Results for crystals of space group Amm2 that contain oxygen: transverse speed of sound, Young's modulus and density

This table gives calculated values of the transverse speed of sound, Young's modulus and density for 14 crystals of space group Amm2 that contain oxygen. All values come from SevenNet-l3i5 calculations run in SevenNet.

| crystal | transverse speed of sound (km/s) | Young's modulus (GPa) | density (g/cm³) |
|---|---|---|---|
| TaAlPb2O6 | 3.17 | 240.75 | 9.475 |
| Sr2HfTiO6 | 3.49 | 189.53 | 6.144 |
| BaSn2PbO6 | 3.03 | 178.63 | 7.758 |
| MgTiGeO5 | 4.05 | 176.31 | 4.090 |
| MgZnGe4O10 | 3.62 | 174.07 | 5.038 |
| SrCaIr2O6 | 2.72 | 161.58 | 8.290 |
| Ba2TiPbO6 | 2.91 | 142.30 | 6.807 |
| La3AlO6 | 2.83 | 128.54 | 6.025 |
| HfTiPb2O6 | 2.18 | 111.73 | 8.775 |
| Zr2HfNbO8 | 2.31 | 103.97 | 7.002 |
| MgZnCd2O4 | 2.30 | 78.77 | 5.400 |
| CsHf2AlS5O | 2.51 | 78.06 | 4.839 |
| KZr2AlO6 | 2.81 | 63.68 | 3.034 |
| CaZn3O4 | 2.25 | 61.94 | 4.368 |

The transverse speed of sound and the Young's modulus tend to move together in this table, although not every pair of crystals follows the pattern. Not every pair fits. Take KZr2AlO6 (transverse speed of sound 2.81 km/s, Young's modulus 63.68 GPa) and HfTiPb2O6 (transverse speed of sound 2.18 km/s, Young's modulus 111.73 GPa): KZr2AlO6 has the higher transverse speed of sound, yet its Young's modulus is lower. On average, the transverse speed of sound is 3.32 km/s for the 3 crystals that contain magnesium. For the remaining crystals it is 2.75 km/s.